## Calculated elastic constant C13 and mean nearest-neighbour distance for crystals of three elements

Listed are 13 crystals of three elements with their elastic constant C13 and mean nearest-neighbour distance, all calculated with MACE-MPA-0 as implemented in MACE 0.3.16.

| crystal | structure | C13 (GPa) | mean nearest-neighbour distance (Å) |
|---|---|---|---|
| Sr3SiSe | P3m1 | 6.3 | 3.119 |
| CaSnSe2 | R-3m | 37.1 | 3.014 |
| HgPbTe2 | P-4m2 | 29.4 | 2.987 |
| Co2AuSn | P4/mmm | 120.8 | 2.703 |
| HgPbS2 | P-4m2 | 31.4 | 2.689 |
| BaLi9Co2 | P6/mmm | 10.7 | 2.659 |
| ZnPb2Se3 | I4/mmm | 1.0 | 2.630 |
| AlCd2Cu5 | I4/mmm | 99.3 | 2.589 |
| CoCu6Pt | P-6m2 | 92.8 | 2.573 |
| Hf5P4C | R-3m | 99.7 | 2.514 |
| TaNb5N6 | P-62m | 248.2 | 2.225 |
| Zr2V3N5 | R-3m | 190.2 | 2.137 |
| B2CS | I-42d | 151.9 | 1.754 |

The mean nearest-neighbour distance ranges from 1.754 Å for B2CS to 3.119 Å for Sr3SiSe. As a rule, though not strictly, the elastic constant C13 falls as the mean nearest-neighbour distance rises in this table. The tendency does not hold for CaSnSe2 and ZnPb2Se3. With a larger mean nearest-neighbour distance (3.014 Å against 2.630 Å), CaSnSe2 still has a higher elastic constant C13 (37.1 GPa against 1.0 GPa). Similar mean nearest-neighbour distances (2.703 Å for Co2AuSn, 2.659 Å for BaLi9Co2) come here with clearly different elastic constants C13, 120.8 GPa and 10.7 GPa.